## A table of mean nearest-neighbour distance, ionisation energy, minimum direct gap and electron affinity for films that contain vanadium

Calculations with PBEsol in the unnamed plane-wave code provide the mean nearest-neighbour distance, ionisation energy, minimum direct gap and electron affinity of the 8 films that contain vanadium gathered in the table below.

```
crystal,crystal structure,film,mean nearest-neighbour distance (Å),ionisation energy (eV),minimum direct gap (eV),electron affinity (eV)
Li2VO2F(110),C2/m,7.9 Å,1.91,3.144,0.5,2.678
Ca2VN3(001),C2/c,5.7 Å,1.94,4.328,1.6,2.757
Na3VO4(100),I-42m,7.5 Å,1.89,5.531,2.2,3.346
YVO4(101),I4_1/a,9.1 Å,1.79,6.486,3.1,3.475
NbVO5(010),Cm,7.4 Å,1.73,6.957,2.0,5.041
VTlO3(010),Pbcm,5.5 Å,1.85,7.111,3.1,4.015
Mg2V2O7(110),C2/m,5.0 Å,1.76,7.470,2.8,4.694
ScVO4(001),I4_1/a,10.6 Å,1.78,7.748,2.4,5.325
```

The mean nearest-neighbour distance broadly moves against the electron affinity, so that crystals whose electron affinity is larger tend to have a mean nearest-neighbour distance that is smaller. The tendency does not hold everywhere. Compared with Li2VO2F(110), Ca2VN3(001) has the larger electron affinity (2.757 eV against 2.678 eV) but a mean nearest-neighbour distance that is larger, 1.94 Å against 1.91 Å. The mean nearest-neighbour distances range from 1.73 Å for NbVO5(010) up to 1.94 Å for Ca2VN3(001).